Crystals that contain magnesium: calculated mean nearest-neighbour distance, minimum optical phonon frequency, Young's modulus and elastic constant C44

The mean nearest-neighbour distance, minimum optical phonon frequency, Young's modulus and elastic constant C44 in this table belong to 14 crystals that contain magnesium and result from calculations with LDA in SIESTA.

| crystal | structure | mean nearest-neighbour distance (Å) | min. optical phonon at Γ (cm⁻¹) | Young's modulus (GPa) | C44 (GPa) |
|---|---|---|---|---|---|
| Mg2ZnCdO4 | R-3m | 2.1281 | 102.31 | 243 | 88.59 |
| MgSnSeC | R3m | 2.2481 | 98.48 | 37 | 4.00 |
| MgS | wurtzite | 2.4391 | 83.78 | 46 | 17.86 |
| MgCdHgS3 | P3m1 | 2.4746 | 27.67 | 44 | 13.73 |
| MgHg2S3 | P3m1 | 2.4894 | 23.09 | 42 | 13.40 |
| Mg2AsBr | R3m | 2.5551 | 42.40 | 25 | 7.41 |
| MgCdHgSe3 | P3m1 | 2.5932 | 23.36 | 37 | 11.06 |
| MgAgP | P-62m | 2.5942 | 71.19 | 82 | 17.45 |
| Mg2HgAsP | P3m1 | 2.6557 | 95.31 | 69 | 27.88 |
| MgHg2AsP | P3m1 | 2.6831 | 47.79 | 44 | 23.21 |
| MgCdHgTe3 | P3m1 | 2.7798 | 18.78 | 35 | 10.42 |
| MgI2 | CdI2 type | 2.9029 | 70.56 | 30 | 7.09 |
| Mg2CdBi2 | P-3m1 | 2.9636 | 51.08 | 21 | 8.64 |
| CaMg2Bi2 | P-3m1 | 2.9647 | 61.42 | 66 | 29.07 |

Of all entries, Mg2ZnCdO4 shows the highest elastic constant C44 (88.59 GPa) and MgSnSeC the lowest (4.00 GPa). You can see a tendency for the elastic constant C44 to be higher where the Young's modulus is higher. The tendency breaks for MgSnSeC and Mg2CdBi2. With 37 GPa against 21 GPa, the Young's modulus of MgSnSeC is higher, yet its elastic constant C44 (4.00 GPa) is lower than that of Mg2CdBi2 (8.64 GPa).